### Computed effective electron mass and band gap, crystals of four elements

The table below lists the effective electron mass and band gap of 15 crystals of four elements, which I calculated with r2SCAN+D3(BJ) in GPAW. Structure relaxation was done earlier, with r2SCAN.

| crystal | structure | electron mass (mₑ) | band gap (eV) |
|---|---|---|---|
| CsCaIBr2 | P4/mmm | 0.657 | 4.8 |
| CsZnAs3O6 | R3 | 0.907 | 3.4 |
| CdHClO | P6_3mc | 0.327 | 3.1 |
| CsCdAs3O6 | R3 | 0.896 | 3.0 |
| KAgGeS3 | P2_1 | 0.455 | 2.3 |
| GaInCdS4 | Ama2 | 0.229 | 1.7 |
| GaIn3Cd2S8 | C2 | 0.224 | 1.4 |
| Al2Ga4As3P3 | P3m1 | 0.151 | 1.3 |
| K4ZnAsP | R3m | 0.280 | 1.2 |
| CsRbCu2S4 | C2/m | 0.846 | 1.1 |
| CsRbCu2S4 | Amm2 | 0.845 | 1.0 |
| Sr2AlBiO6 | Fm-3m | 0.220 | 1.0 |
| ZnCd4HgTe6 | Pm | 0.075 | 0.9 |
| CsCdIBr2 | P4/mmm | 0.161 | 0.9 |
| CsGeIBr2 | P4/mmm | 0.087 | 0.6 |

The band gap ranges from 0.6 eV for CsGeIBr2 to 4.8 eV for CsCaIBr2. Sorting by effective electron mass roughly sorts by band gap too, since larger effective electron masses tend to come with larger band gaps. CsRbCu2S4 (Amm2) and GaInCdS4 go against this. CsRbCu2S4 (Amm2) has the larger effective electron mass of the two, 0.845 mₑ compared with 0.229 mₑ, but its band gap, 1.0 eV, is smaller than the 1.7 eV of GaInCdS4. The 4 crystals that contain oxygen have a mean band gap of 2.6 eV, the others one of 1.6 eV.